Calculated band gap and effective electron mass for crystals of three elements

This table gathers the band gap and effective electron mass of 9 crystals of three elements, all computed at the revPBE level with FLEUR MaX-R8.1. The geometries were not optimised in these calculations but taken from an earlier relaxation with PBEsol.

```
crystal   structure  band gap (eV)  electron mass (mₑ)
In6AsP5        P3m1            0.5                0.04
CaZn2As2      P-3m1            0.6                0.21
NaLi5Sb2       P3m1            0.7                0.32
CaCd2P2       P-3m1            1.1                0.13
Al4Sb3As      I-42m            1.1                0.19
Ca4As2O      I4/mmm            1.2                0.27
ScInN2          R3m            1.4                0.21
Ca4Te3S       Pm-3m            1.7                0.35
Cs2TeCl6      Fm-3m            2.7                0.67
```

As a rule, though not without exceptions, the band gap rises with the effective electron mass. The tendency does not hold everywhere. For CaZn2As2, the effective electron mass is 0.21 mₑ, above the 0.13 mₑ of CaCd2P2, but the band gap of CaZn2As2, 0.6 eV, is smaller than that of CaCd2P2, 1.1 eV. Among these crystals, Cs2TeCl6 has the largest effective electron mass, at 0.67 mₑ, and In6AsP5 the smallest, at 0.04 mₑ. Band gaps calculated with revPBE are usually smaller than those measured.